# Calculated minimum optical phonon frequency and formation energy of crystals that contain tungsten

So far, 14 crystals that contain tungsten have been calculated with MACE-MPA-0 in MACE, and their minimum optical phonon frequency and formation energy are listed in the table.

```
crystal,structure,min. optical phonon at Γ (cm⁻¹),formation energy (eV/atom)
VWN2,P4/mmm,-155,-0.5004
Co3AgW2,R-3m,-78,0.4466
Zr5WN6,C2/m,-67,-1.4641
NbAl5AgW2,Fmm2,43,-0.0387
CoWGe,P3_112,55,0.1059
Mn2W,P6_3/mmc,56,-0.1451
Fe3Co3PtW,P-4m2,88,-0.0085
W6Mo,C2/m,97,0.0001
HfWSi4,F222,101,-0.3253
TiTaWN3,Pm,104,-0.9685
V2W,cubic Laves,118,-0.0459
TiW4,C2/m,127,-0.0821
W3MoSi8,P2/m,129,-0.4012
VWSi4,F222,156,-0.3980
```

For minimum optical phonon frequency, the range runs from −155 cm⁻¹ for VWN2 up to 156 cm⁻¹ for VWSi4. Across these crystals, formation energy does not follow minimum optical phonon frequency in any obvious way. As a reminder for reading the phonon table: a negative entry marks an imaginary frequency, which shows that the structure is not stable in this form.